## Computed defect formation energy and outward shift of the neighbours for point defects in crystals that contain niobium

The following table gives the defect formation energy and outward shift of the neighbours of 7 point defects in crystals that contain niobium, as calculated with PBE in Quantum ESPRESSO.

| crystal | crystal structure | defect | defect formation energy (eV) | mean outward shift of neighbours (Å) |
|---|---|---|---|---|
| NbSbO5 | Cc | O vacancy (next to 2 Sb), cell of 27 atoms | 1.90 | 0.0 |
| LiNbGeO5 | Pnma | O vacancy (site 1 of 4), cell of 31 atoms | 3.18 | -0.4 |
| Nb | bcc | Nb vacancy, cell of 31 atoms | 2.54 | -0.1 |
| KNb2CuO6 | R32 | K vacancy, cell of 39 atoms | 2.27 | -0.1 |
| NaLiNb2O6 | R3 | Li vacancy, cell of 39 atoms | 4.79 | 0.1 |
| NbVMo2O10 | P4mm | O vacancy (next to 1 V), cell of 27 atoms | 2.99 | 0.8 |
| Li2TaNbO6 | R3 | Ta-on-Nb antisite, cell of 40 atoms | -0.67 | 0.0 |

The defect formation energy did not follow the outward shift of the neighbours in any recognizable way among these crystals. The defect formation energy ranged from -0.67 eV for the Ta-on-Nb antisite in Li2TaNbO6 to 4.79 eV for the Li vacancy in NaLiNb2O6. The defects carried no charge, and their energies were referenced to the pure elements as the source and sink of atoms.